The table lists 10 crystals of three elements together with their mean nearest-neighbour distance and density, calculated with HISS+SOC in the unnamed plane-wave code. The mean atomic mass is determined by the formula alone and requires no calculation.

```
crystal           mean nearest-neighbour distance (Å)  density (g/cm³)  mean atomic mass (u)
GeSn2Se4 (C2/m)                                  2.74            5.800                  89.4
W4Si3Ge5 (Imm2)                                  2.61           11.578                  98.6
RhIrW6 (Pm-3)                                    2.55           18.974                 174.8
PbSeS (P4/mbm)                                   2.50            7.021                 106.1
LiNbSe3 (R3c)                                    2.45            5.060                  67.4
ZrNiSi2 (Pmn2_1)                                 2.43            6.098                  51.5
Ca3CdF8 (Pm-3m)                                  2.35            3.981                  32.1
CaCd3F8 (Pm-3m)                                  2.34            5.573                  44.1
TiV2C (Cmcm)                                     2.19            6.024                  40.4
HfSn3O8 (Cmmm)                                   2.05            7.668                  55.2
```

The mean nearest-neighbour distance and the mean atomic mass tend to rise together across the table. An exception is Ca3CdF8 compared with HfSn3O8. Although Ca3CdF8 has the larger mean nearest-neighbour distance, 2.35 Å against 2.05 Å, its mean atomic mass of 32.1 u is lower than the 55.2 u of HfSn3O8. Of all crystals listed, GeSn2Se4 has the largest mean nearest-neighbour distance (2.74 Å) and HfSn3O8 the smallest (2.05 Å).